Density and mean nearest-neighbour distance were calculated for 11 crystals that contain indium with vdW-DF-C09 in SIESTA and are collected below. Mean atomic mass: taken from the formula, not computed.

| crystal | structure | density (g/cm³) | mean nearest-neighbour distance (Å) | mean atomic mass (u) |
|---|---|---|---|---|
| Ga2In3N5 | Cm | 6.5 | 2.025 | 55.39 |
| Sc2GaInO6 | P-3m1 | 5.0 | 2.065 | 37.04 |
| Li2InAg | F-43m | 5.7 | 2.818 | 59.14 |
| InAg3 | Cu3Au type | 10.2 | 2.931 | 109.61 |
| ScIn3 | Cu3Au type | 7.2 | 3.161 | 97.35 |
| InN | zinc blende | 6.7 | 2.180 | 64.41 |
| In2TeSe | P6_3mc | 5.6 | 2.763 | 109.05 |
| InP | P4/mmm | 5.6 | 2.763 | 72.90 |
| Al3InBP5 | Cm | 3.1 | 2.247 | 36.14 |
| InBSbAs | R3m | 6.2 | 2.318 | 80.58 |
| AlGaIn2Sb3As | Cm | 5.2 | 2.654 | 95.82 |

The largest mean nearest-neighbour distance belongs to ScIn3 (3.161 Å) and the smallest to Ga2In3N5 (2.025 Å). Where the mean nearest-neighbour distance is larger, the mean atomic mass is mostly higher too. Li2InAg vs InBSbAs: the mean nearest-neighbour distance of Li2InAg is larger (2.818 Å vs 2.318 Å), its mean atomic mass lower (59.14 u vs 80.58 u). Contrary to the trend. Another exception: the mean nearest-neighbour distance of Al3InBP5 is larger than that of Ga2In3N5 (2.247 Å vs. 2.025 Å), yet the mean atomic mass of Al3InBP5 is lower (36.14 u vs. 55.39 u).